Computed formation energy and volume per atom of selected crystals of space group P3m1

The 16 crystals of space group P3m1 in the following table were each treated with PBEsol in GPAW 26.7.0, and the table shows the calculated formation energy and volume per atom. Not all of these crystals are necessarily obtainable in practice. Some exist only on paper, and calculations like these cannot settle the question.

```
crystal        formation energy (eV/atom)  volume per atom (Å³)
TaMoCN                              −0.54                  10.5
TiWC2                                0.10                  12.0
ZnCdO2                              −1.19                  13.8
In2NiCu2Au                          −0.08                  15.1
In3CoAu2                             0.15                  19.3
LuCuIN                              −0.85                  19.5
AlGaBAs3                            −0.06                  19.8
CuAuSn2                             −0.16                  20.4
InCuSe2                             −0.35                  24.1
HfSiGe2                              0.28                  24.1
CuHgTeS                             −0.12                  24.6
Mg3HgSe2S2                          −1.01                  25.1
Si3Ge9Sn4                            0.09                  25.1
Cd6Te3Se2S                          −0.46                  30.2
ZnCd4HgTe4Se2                       −0.37                  31.0
MgCd2Te2Se                          −0.60                  31.4
```

In this table there is no clear relation between the volume per atom and the formation energy.